# Shear modulus, mean nearest-neighbour distance and bulk modulus for crystals of space group P31m

We calculated the shear modulus, mean nearest-neighbour distance and bulk modulus of 10 crystals of space group P31m with PET-OMAD-S, using UPET, and the results are listed below. The mean atomic mass does not come out of the calculations but follows from the chemical formula.

```
crystal         shear modulus (GPa)  mean nearest-neighbour distance (Å)  mean atomic mass (u)  bulk modulus (GPa)
Ga6PN5                           90                                1.983                  43.3               155.5
Mg2Zn3CdSe3S3                    22                                2.424                  57.5                58.3
GaIn5N6                          58                                2.069                  60.7               136.9
Zn6Te2SeS3                       28                                2.386                  68.6                61.5
GaIn5P6                          32                                2.466                  69.1                66.1
Sr3Al6InCd2Sb3                    6                                2.809                  75.3                41.2
AlGa2In3As6                      29                                2.505                  80.0                59.3
GaIn5As6                         25                                2.560                  91.1                54.2
Al2Ga3InSb6                      25                                2.664                  92.4                48.6
Zn2CdHg3Se3S3                    18                                2.440                  98.2                58.3
```

On the whole, a higher bulk modulus goes with a higher shear modulus in this table. Expect some exceptions. Not every pair follows this. For Zn2CdHg3Se3S3 the bulk modulus is 58.3 GPa and the shear modulus is 18 GPa. For Al2Ga3InSb6 they are 48.6 GPa and 25 GPa. So the higher bulk modulus here comes with the lower shear modulus.